# Calculated surface energy and mean nearest-neighbour distance for films with (110) faces

For this comparison I took 10 films with (110) faces and calculated their surface energy and mean nearest-neighbour distance with PET-OMat-S, using UPET.

```
crystal        crystal structure    film  surface energy (J/m²)  mean nearest-neighbour distance (Å)
TiO2(110)                 rutile   6.5 Å                    0.3                               1.8654
HfC(110)             zinc blende   7.1 Å                    1.9                               2.1070
TiNiSi(110)         half-Heusler   7.9 Å                    2.3                               2.3397
Ni(110)                      fcc  12.2 Å                    2.5                               2.4258
GaCo(110)              CsCl type   8.2 Å                    1.3                               2.4600
Mn3Ge(110)                 Fm-3m   8.0 Å                    1.9                               2.4604
TiZnNiCu(110)               P4mm   8.6 Å                    1.4                               2.4649
CrRu2Si(110)             Heusler   6.2 Å                    2.4                               2.5125
Li2AgSn(110)             Heusler   4.6 Å                    0.5                               2.8038
RbKIBr(110)               P4/mmm   7.1 Å                    0.1                               3.4857
```

In this table I find no clear connection between the surface energy and the mean nearest-neighbour distance. The mean nearest-neighbour distances range from 1.8654 Å for TiO2(110) up to 3.4857 Å for RbKIBr(110).